Below you will find 17 crystals that contain tungsten, together with their Debye temperature, maximum zone-centre phonon frequency without LO shift, bulk modulus and formation energy. These numbers were calculated using UPET and PET-OMat-S.

\begin{tabular}{lrrrrr}
\hline
crystal & structure & elastic Debye temperature (K) & max. phonon at Γ, no LO shift (cm⁻¹) & bulk modulus (GPa) & formation energy (eV/atom) \\
\hline
Cu4W & I4/m & 247 & 235 & 169.61 & 0.3882 \\
FeW3 & R-3m & 354 & 229 & 280.41 & 0.1566 \\
NbWSi2 & R-3m & 361 & 386 & 160.53 & 0.1539 \\
Ni7W & Fm-3m & 434 & 274 & 217.96 & 0.0081 \\
Nb3W2Mo2 & Fmm2 & 328 & 239 & 219.93 & -0.0214 \\
Co5RuW2 & Amm2 & 465 & 294 & 257.28 & -0.0738 \\
Ta2W3 & C2/m & 284 & 189 & 248.04 & -0.0748 \\
TaW2MoC4 & Amm2 & 614 & 655 & 343.00 & -0.2259 \\
NbAl6W & C2/m & 509 & 367 & 133.32 & -0.2807 \\
NbW2Si5Ge & Cm & 550 & 402 & 190.62 & -0.3175 \\
VWC & Pna2\_1 & 500 & 763 & 279.45 & -0.3261 \\
TaW3CN3 & P3m1 & 492 & 704 & 354.02 & -0.4050 \\
Nb3WC2 & Cm & 447 & 657 & 229.78 & -0.4091 \\
WMoSi4 & Cmmm & 615 & 427 & 208.76 & -0.4118 \\
Ta2WCN2 & Pm & 497 & 724 & 310.85 & -0.6217 \\
VWN2 & P-3m1 & 700 & 576 & 349.61 & -0.7132 \\
Ti4WCN4 & P3m1 & 695 & 650 & 266.01 & -1.0643 \\
\hline
\end{tabular}

The highest maximum zone-centre phonon frequency without LO shift in this table is that of VWC, 763 cm⁻¹, while the lowest is that of Ta2W3, 189 cm⁻¹. There is a tendency here: the higher the formation energy, the lower the maximum zone-centre phonon frequency without LO shift. It does not hold for every pair. Compared with VWN2, VWC has the higher formation energy (-0.3261 eV/atom against -0.7132 eV/atom), yet its maximum zone-centre phonon frequency without LO shift of 763 cm⁻¹ is higher than the 576 cm⁻¹ of VWN2. TaW3CN3 and WMoSi4 have nearly the same formation energy (-0.4050 eV/atom and -0.4118 eV/atom), but their maximum zone-centre phonon frequency without LO shift differs clearly: 704 cm⁻¹ against 427 cm⁻¹. If we pick out the 6 crystals that contain carbon, their average maximum zone-centre phonon frequency without LO shift is 692 cm⁻¹. For the others, it is 329 cm⁻¹.